## Computed formation energy, mean nearest-neighbour distance and density of selected crystals of three elements

The table below gives the formation energy, mean nearest-neighbour distance and density of 11 crystals of three elements, which I calculated with PBE in VASP 6.6.1. The mean atomic mass needs no calculation. I derived it from the formula of each crystal.

```json
[
  {"crystal": "Si6Ge5C (Cm)", "formation energy (eV/atom)": 0.17, "mean atomic mass (u)": 45.31, "mean nearest-neighbour distance (Å)": 2.26, "density (g/cm³)": 3.8},
  {"crystal": "KCo2Hg9 (P6/mmm)", "formation energy (eV/atom)": 0.15, "mean atomic mass (u)": 163.52, "mean nearest-neighbour distance (Å)": 2.87, "density (g/cm³)": 10.8},
  {"crystal": "Ge4SnSe5 (I4/mmm)", "formation energy (eV/atom)": -0.24, "mean atomic mass (u)": 80.41, "mean nearest-neighbour distance (Å)": 2.74, "density (g/cm³)": 5.6},
  {"crystal": "In2Pt8Bi (P4/mmm)", "formation energy (eV/atom)": -0.27, "mean atomic mass (u)": 181.75, "mean nearest-neighbour distance (Å)": 2.85, "density (g/cm³)": 16.8},
  {"crystal": "ZrPd6Mo (Pmm2)", "formation energy (eV/atom)": -0.42, "mean atomic mass (u)": 103.21, "mean nearest-neighbour distance (Å)": 2.74, "density (g/cm³)": 10.9},
  {"crystal": "NbVSe5 (Pmn2_1)", "formation energy (eV/atom)": -0.48, "mean atomic mass (u)": 76.96, "mean nearest-neighbour distance (Å)": 2.42, "density (g/cm³)": 4.3},
  {"crystal": "MnCoP (P-62m)", "formation energy (eV/atom)": -0.63, "mean atomic mass (u)": 48.28, "mean nearest-neighbour distance (Å)": 2.27, "density (g/cm³)": 7.1},
  {"crystal": "NaInO (P4/mmm)", "formation energy (eV/atom)": -0.93, "mean atomic mass (u)": 51.27, "mean nearest-neighbour distance (Å)": 2.31, "density (g/cm³)": 4.9},
  {"crystal": "Li2SO (P6_3mc)", "formation energy (eV/atom)": -1.13, "mean atomic mass (u)": 15.48, "mean nearest-neighbour distance (Å)": 2.03, "density (g/cm³)": 2.0},
  {"crystal": "TiTeO4 (Cmmm)", "formation energy (eV/atom)": -1.88, "mean atomic mass (u)": 39.91, "mean nearest-neighbour distance (Å)": 2.02, "density (g/cm³)": 5.3},
  {"crystal": "ScGaF6 (R-3)", "formation energy (eV/atom)": -3.28, "mean atomic mass (u)": 28.58, "mean nearest-neighbour distance (Å)": 1.93, "density (g/cm³)": 3.2}
]
```

I see a general tendency for mean nearest-neighbour distance and mean atomic mass to increase together. The tendency does not hold for KCo2Hg9 and In2Pt8Bi. Although KCo2Hg9 has the larger mean nearest-neighbour distance, 2.87 Å compared with 2.85 Å, its mean atomic mass of 163.52 u is lower than the 181.75 u of In2Pt8Bi.

With PBE, calculated volumes usually come out slightly above the measured values, so the densities are slightly low.